## Calculated band gap and lattice parameter a for crystals of space group P6_3/mmc

The table lists the band gap and lattice parameter a of 12 crystals of space group P6_3/mmc, calculated with PBEsol+D3(BJ) in GPAW 26.7.0. The column for mean atomic mass followed from the composition alone and did not depend on the calculations.

| crystal | mean atomic mass (u) | band gap (eV) | a (Å) |
|---|---|---|---|
| LiAlO2 | 16 | 3.858 | 2.86 |
| Li2S | 15 | 2.810 | 3.82 |
| LiO | 11 | 2.260 | 3.13 |
| AlCuO2 | 31 | 1.965 | 2.83 |
| AlAgO2 | 42 | 1.590 | 2.87 |
| GaS | 51 | 1.269 | 3.56 |
| Li3N | 9 | 1.167 | 3.48 |
| GaCuO2 | 41 | 0.888 | 2.97 |
| MgS2 | 29 | 0.874 | 3.88 |
| GeC | 42 | 0.685 | 3.22 |
| AlAuO2 | 64 | 0.677 | 2.88 |
| Al | 27 | 0.000 | 2.79 |

The values gave no indication of a clear link between the mean atomic mass and the lattice parameter a. The lattice parameter a increased monotonically down the group in the series AlCuO2 2.83 Å, AlAgO2 2.87 Å, AlAuO2 2.88 Å. Of the crystals listed, MgS2 had the largest lattice parameter a (3.88 Å) and Al the smallest (2.79 Å). For the 3 crystals that contain sulfur, the mean lattice parameter a came to 3.75 Å. For the remaining crystals it came to 3.00 Å.